This table contains calculated values of the formation energy and volume per atom for 11 crystals that contain antimony. The calculations were made with LAK in VASP 6.6.1.

| crystal | formation energy (eV/atom) | volume per atom (Å³) |
|---|---|---|
| Ta3Sb (Pm-3n) | −0.1293 | 18.995 |
| Al2GaB3Sb6 (P3m1) | 0.2478 | 24.592 |
| Nb3Sb (Pm-3n) | −0.3501 | 19.420 |
| InAuSb2 (P3m1) | −0.0658 | 34.212 |
| Al4GaSb4As (Cm) | −0.2890 | 29.286 |
| In4SbAs2P (Cm) | −0.3827 | 30.948 |
| Ba2AgSbO6 (I4/m) | −2.0051 | 15.063 |
| SrCa2SbN (P4/mmm) | −1.0823 | 25.224 |
| BaSrScSbO6 (R3) | −3.0336 | 13.803 |
| KSbO3 (R-3) | −1.9236 | 15.431 |
| Ag3SbO4 (P-43n) | −0.8731 | 16.371 |

A tendency is seen for the formation energy to be higher in crystals whose volume per atom is larger. In4SbAs2P does not follow this tendency. Compared with Ta3Sb, it has the larger volume per atom (30.948 Å³ against 18.995 Å³), but the lower formation energy (−0.3827 eV/atom against −0.1293 eV/atom).